We used VASP with r2SCAN to calculate the mean nearest-neighbour distance and ionisation energy of 14 films with (001) faces, and the table summarizes what came out.

| crystal | crystal structure | film | mean nearest-neighbour distance (Å) | ionisation energy (eV) |
|---|---|---|---|---|
| NaIO4(001) | I4_1/a | 11.7 Å | 1.890 | 8.68 |
| Ta2O5(001) | C2/c | 8.0 Å | 1.845 | 8.68 |
| ZrGeO4(001) | I4_1/a | 10.5 Å | 1.832 | 7.83 |
| YAsO4(001) | I4_1/a | 11.1 Å | 1.804 | 7.70 |
| TiO2(001) | rutile | 5.9 Å | 1.797 | 7.11 |
| AgO(001) | P2_1/c | 10.7 Å | 2.042 | 5.89 |
| AgCl(001) | – | 8 Å, Ag at the surface | 2.725 | 5.54 |
| MgO(001) | rock salt | 8.4 Å | 2.090 | 5.45 |
| MgTe(001) | rock salt | 14.9 Å | 2.908 | 5.18 |
| InAs(001) | Pa-3 | 11.1 Å | 2.600 | 5.00 |
| SrSnTe2(001) | – | 13 Å, Sn at the surface | 3.113 | 4.95 |
| MgZnO2(001) | I4_1/amd | 10.6 Å | 2.095 | 4.59 |
| PbS(001) | rock salt | 9.0 Å | 2.875 | 4.59 |
| Ba2PdO3(001) | Immm | 19.8 Å | 2.260 | 2.39 |

On the whole, crystals with a higher ionisation energy tend to have a smaller mean nearest-neighbour distance, although the trend is not without exceptions. MgTe(001) and Ba2PdO3(001) run against this tendency. Although the ionisation energy of MgTe(001) is higher, 5.18 eV as against 2.39 eV, its mean nearest-neighbour distance (2.908 Å) is larger than that of Ba2PdO3(001) (2.260 Å).